For 12 films with (010) faces, surface energy, density of states near the Fermi level, mean nearest-neighbour distance and work function were calculated with PBE in GPAW, and the table gives the results.

| crystal | crystal structure | film | surface energy (J/m²) | DOS within 0.2 eV of the Fermi level (states/eV per atom) | mean nearest-neighbour distance (Å) | work function (eV) |
|---|---|---|---|---|---|---|
| VWSi2Ge2(010) | Cmmm | 4.0 Å | 1.70 | 1.248 | 2.55 | 4.449 |
| TaW(010) | Cmmm | 6.9 Å | 2.86 | 0.941 | 2.76 | 4.809 |
| W2Mo(010) | Cmmm | 14.3 Å | 3.65 | 0.883 | 2.70 | 3.980 |
| YHfCoNi(010) | Pmc2_1 | 15.4 Å | 1.44 | 0.819 | 2.57 | 3.034 |
| Cu2PdPt(010) | C2/m | 8.2 Å | 1.72 | 0.805 | 2.60 | 4.776 |
| InCuTe2(010) | C2/m | 6.2 Å | 0.33 | 0.798 | 2.73 | 4.493 |
| TiAl6Mo(010) | C2/m | 5.7 Å | 1.83 | 0.649 | 2.67 | 4.386 |
| HfTiSi2(010) | P2_1/m | 5.6 Å | 1.82 | 0.514 | 2.50 | 3.941 |
| TaNbWC3(010) | Imm2 | 4.4 Å | 1.44 | 0.494 | 2.13 | 3.666 |
| PdPtSi2(010) | Pmc2_1 | 18.2 Å | 1.89 | 0.432 | 2.43 | 4.747 |
| PdPtSiGe(010) | Pmc2_1 | 18.5 Å | 1.63 | 0.401 | 2.45 | 4.665 |
| TiCrO4(010) | Cmmm | 13.0 Å | 0.38 | 0.317 | 1.88 | 5.987 |

Work function and density of states near the Fermi level show no clear relation in this table. Work function ranges from 3.034 eV for YHfCoNi(010) to 5.987 eV for TiCrO4(010).